Density and volume per atom of crystals of space group Pnma

Table 1 gives calculated values of density and volume per atom for 12 crystals of space group Pnma. The calculations used PET-OMat-S and were run in UPET. The column of mean atomic masses is derived from the formulas, not from the calculations.

| crystal | mean atomic mass (u) | density (g/cm³) | volume per atom (Å³) |
|---|---|---|---|
| MnNiGe | 62.1 | 7.901 | 13.050 |
| Co3B | 46.9 | 8.325 | 9.355 |
| TlAgSe | 130.4 | 8.550 | 25.326 |
| MnAs | 64.9 | 7.621 | 14.148 |
| Rh2Sn | 108.2 | 11.104 | 16.176 |
| CoPdAs | 80.1 | 9.649 | 13.783 |
| Fe2NiB | 45.3 | 7.793 | 9.652 |
| BaSn2 | 124.9 | 5.477 | 37.873 |
| Y3Ru | 91.9 | 5.701 | 26.780 |
| Bi2S3 | 102.8 | 6.473 | 26.379 |
| MnP | 43.0 | 5.903 | 12.084 |
| InPd2 | 109.2 | 10.649 | 17.031 |

The data show a tendency for the volume per atom and the mean atomic mass to move together. A crystal with a larger volume per atom mostly has a higher mean atomic mass. The trend does not hold for Y3Ru relative to InPd2. The volume per atom is larger for Y3Ru (26.780 Å³) than for InPd2 (17.031 Å³). The mean atomic mass of Y3Ru (91.9 u) is nonetheless lower than that of InPd2 (109.2 u). Another exception involves MnP and Co3B. Here MnP has a larger volume per atom, 12.084 Å³ versus 9.355 Å³. Its mean atomic mass of 43.0 u is still lower than the 46.9 u of Co3B. Across the table, the volume per atom is largest for BaSn2 and smallest for Co3B. The two values are 37.873 Å³ and 9.355 Å³.